This table gives the minimum direct gaps of 17 crystals of four elements, as obtained from GLLB-SC calculations carried out in GPAW 26.7.0. The geometries entering these calculations come from a prior relaxation with HSE06. The mean atomic mass in the table is not a result of the calculations. It follows directly from the chemical formula.

```json
[
  {"crystal": "HgPb2SeS2 (P-3m1)", "mean atomic mass (u)": 126, "minimum direct gap (eV)": 1.125},
  {"crystal": "MgSnPbSe3 (P3m1)", "mean atomic mass (u)": 98, "minimum direct gap (eV)": 0.755},
  {"crystal": "MgPb2SeS2 (P-3m1)", "mean atomic mass (u)": 97, "minimum direct gap (eV)": 1.554},
  {"crystal": "Zn2GaCuTe4 (I-42m)", "mean atomic mass (u)": 97, "minimum direct gap (eV)": 1.339},
  {"crystal": "MgCd2HgSe4 (I-42m)", "mean atomic mass (u)": 96, "minimum direct gap (eV)": 1.636},
  {"crystal": "ZnCu2SiTe4 (I-42m)", "mean atomic mass (u)": 91, "minimum direct gap (eV)": 0.967},
  {"crystal": "Al2CuAuSe4 (I-4)", "mean atomic mass (u)": 79, "minimum direct gap (eV)": 1.807},
  {"crystal": "ZnSnAsP (I2_12_12_1)", "mean atomic mass (u)": 72, "minimum direct gap (eV)": 0.870},
  {"crystal": "NbAlPb2O6 (Fm-3m)", "mean atomic mass (u)": 63, "minimum direct gap (eV)": 4.532},
  {"crystal": "Na2BiSbO4 (C2)", "mean atomic mass (u)": 55, "minimum direct gap (eV)": 2.768},
  {"crystal": "Cu2ZnSnS4 (I-4)", "mean atomic mass (u)": 55, "minimum direct gap (eV)": 1.371},
  {"crystal": "Ba2TiSnO6 (Fm-3m)", "mean atomic mass (u)": 54, "minimum direct gap (eV)": 5.270},
  {"crystal": "SrCa2PN (P4/mmm)", "mean atomic mass (u)": 43, "minimum direct gap (eV)": 1.948},
  {"crystal": "KMg4As2P (P4/mmm)", "mean atomic mass (u)": 40, "minimum direct gap (eV)": 2.753},
  {"crystal": "MgBe3Ge4P8 (C2)", "mean atomic mass (u)": 37, "minimum direct gap (eV)": 1.896},
  {"crystal": "CuCSN (R3m)", "mean atomic mass (u)": 30, "minimum direct gap (eV)": 4.241},
  {"crystal": "CuCSN (P6_3mc)", "mean atomic mass (u)": 30, "minimum direct gap (eV)": 4.098}
]
```

- Of all entries, Ba2TiSnO6 shows the largest minimum direct gap, at 5.270 eV, while MgSnPbSe3 shows the smallest minimum direct gap, at 0.755 eV.
- In most cases, a higher mean atomic mass goes together with a smaller minimum direct gap.
- A comparison of NbAlPb2O6 with MgBe3Ge4P8 runs against this tendency: NbAlPb2O6 has a higher mean atomic mass (63 u against 37 u), and yet its minimum direct gap, 4.532 eV, is larger than the 1.896 eV of MgBe3Ge4P8.
- If the table is split into the 3 crystals that contain oxygen and the others, the mean minimum direct gap is 4.190 eV for the first group and 1.883 eV for the second.